**Elastic constant C11, minimum optical phonon frequency and bulk modulus of crystals of space group R3m**

This table holds 16 crystals of space group R3m. For each one it gives the elastic constant C11, minimum optical phonon frequency and bulk modulus, as calculated with PET-OMat-S in UPET.

```
crystal      C11 (GPa)  min. optical phonon at Γ (cm⁻¹)  bulk modulus (GPa)
K4BeAsP             30                            47.74                  16
CoNiMoSi3          240                           119.49                 170
In5As3P2            94                            33.28                  52
CoNiPdIrSi8        206                            52.08                 151
AlBSbAs            147                            77.53                  76
Mn2CoPdSb2         155                            80.16                 106
AlInP2             123                            72.80                  69
Ta3NbCo8           374                            15.10                 212
HfGe2Sn             64                            21.38                  52
Al2In5As3P4        104                            28.19                  58
Li3GaIn             84                           115.16                  35
Cd5Hg2TeS6          72                            18.96                  48
Ge2Sn3C9           243                            32.21                 112
Al3Ga4Sb7           90                            25.79                  47
AlGaIn3N5          235                            57.90                 136
InBSbP             127                            71.70                  68
```

Crystals with a higher elastic constant C11 mostly have a higher bulk modulus as well. There are exceptions. HfGe2Sn and Al3Ga4Sb7 are a counterexample. With 90 GPa against 64 GPa, Al3Ga4Sb7 has the higher elastic constant C11. But its bulk modulus is lower: 47 GPa, against 52 GPa for HfGe2Sn. A further case does not fit either. For Ge2Sn3C9 the elastic constant C11 is 243 GPa, and for CoNiPdIrSi8 it is 206 GPa. The elastic constant C11 of Ge2Sn3C9 is therefore higher. Its bulk modulus, however, is lower: 112 GPa for Ge2Sn3C9 and 151 GPa for CoNiPdIrSi8. The bulk modulus ranges from 16 GPa for K4BeAsP to 212 GPa for Ta3NbCo8. The mean bulk modulus is 160 GPa for the 4 crystals that contain cobalt, and 64 GPa for the rest.